Electron affinity, band gap and ionisation energy of films that contain silicon, calculated values

The following table holds 6 films that contain silicon together with their electron affinity, band gap and ionisation energy, all calculated by me with BLYP in VASP 6.6.1. The geometries come from a prior relaxation with PBE.

| crystal | crystal structure | film | electron affinity (eV) | band gap (eV) | ionisation energy (eV) |
|---|---|---|---|---|---|
| SiO2(100) | P4_12_12 | 7.6 Å | 2.232 | 5.71 | 7.942 |
| SiGe5(11-20) | P3m1 | 8.1 Å, H-capped | 3.338 | 1.02 | 4.355 |
| Si2Ge(001) | C2/c | 6.5 Å, H-capped | 3.308 | 1.24 | 4.543 |
| SiC(10-10) | P6_3mc | 10.7 Å, H-capped | 1.986 | 2.86 | 4.845 |
| SiGe(010) | Cm | 6.0 Å, H-capped | 3.019 | 1.57 | 4.588 |
| Si2C(100) | Imm2 | 9.7 Å | 4.526 | 0.60 | 5.126 |

Among these crystals, the electron affinity of Si2C(100) is largest, at 4.526 eV, while that of SiC(10-10) is smallest, at 1.986 eV. The electron affinity and the band gap tend to move in opposite directions: where the electron affinity is larger, the band gap is mostly smaller. The tendency does not hold for SiO2(100) and SiC(10-10): although the electron affinity of SiO2(100) (2.232 eV) is larger than that of SiC(10-10) (1.986 eV), the band gap of SiO2(100) (5.71 eV) is larger than that of SiC(10-10) (2.86 eV).